Calculated lattice parameter a, density of states near the Fermi level and density of crystals of space group P6_3mc that contain tellurium

The data set covers 7 crystals of space group P6_3mc that contain tellurium. For each of them the lattice parameter a, density of states near the Fermi level and density were calculated in VASP with r2SCAN+D3(BJ), and the results are listed in the table.

```
crystal   a (Å)  DOS within 0.2 eV of the Fermi level (states/eV per atom)  density (g/cm³)
NaGaTeSe  3.695                                                        0.9             4.40
SnTeS     3.745                                                        0.5             5.86
SnTeSe    3.992                                                        0.5             6.49
SnTe2     4.148                                                        0.3             6.53
ReTeS     3.278                                                        0.8             9.28
ReTeSe    3.543                                                        0.9             9.31
PtTeSe    3.751                                                        0.5             9.58
```

Across the table, crystals with a higher density of states near the Fermi level tend to have a smaller lattice parameter a, although the trend is not strict. An example that runs the other way is NaGaTeSe, whose density of states near the Fermi level of 0.9 states/eV per atom is higher than the 0.8 states/eV per atom of ReTeS, while its lattice parameter a, 3.695 Å, is larger than the 3.278 Å found for ReTeS. Of all entries, SnTe2 has the largest lattice parameter a, at 4.148 Å, while ReTeS has the smallest lattice parameter a, at 3.278 Å.